Listed below are the maximum atomic spin moment and band gap of 6 crystals that contain oxygen, as calculated in VASP with revTPSS. Structural relaxation had been carried out beforehand with PBE, and the resulting structures were used without further change. The mean atomic mass requires no calculation. It is obtained from the formula of each crystal.

```
crystal	structure	max. spin moment of an atom (μB)	mean atomic mass (u)	band gap (eV)
InFeO3	R-3	3.953	43.73	1.1
AlFe2BiO6	R3	3.800	44.36	0.8
Sr2CoIrO6	I4/m	2.793	52.24	0.0
Ba2ZrRuO6	C2/m	1.444	56.29	0.0
TiVO4	Cm	1.003	27.13	0.3
TiVO4	Imm2	0.979	27.13	0.0
```

In most cases, a larger maximum atomic spin moment is accompanied by a larger band gap. Sr2CoIrO6 departs from this tendency: its maximum atomic spin moment is larger than that of TiVO4 (Cm) (2.793 μB against 1.003 μB), yet its band gap is smaller (0.0 eV against 0.3 eV).